## Crystals of space group P-62m that contain germanium: lattice parameter a and formation energy

This entry records lattice parameter a and formation energy for 7 crystals of space group P-62m that contain germanium. None of the values are measured: each comes from a PET-OMat-S calculation in UPET 0.3.1.

| crystal | a (Å) | formation energy (eV/atom) |
|---|---|---|
| Pt2Ge | 6.7489 | -0.3481 |
| NbCrGe | 6.7694 | -0.2842 |
| Ni2Ge | 6.5645 | -0.3029 |
| Ti2Ge | 6.9695 | -0.6218 |
| ScAgGe | 6.9502 | -0.5660 |
| TiCoGe | 6.2034 | -0.6007 |
| Ta6Si2Ge | 7.0878 | -0.3664 |

No obvious pattern links the lattice parameter a of these crystals to their formation energy. Lattice parameter a runs from 6.2034 Å for TiCoGe up to 7.0878 Å for Ta6Si2Ge.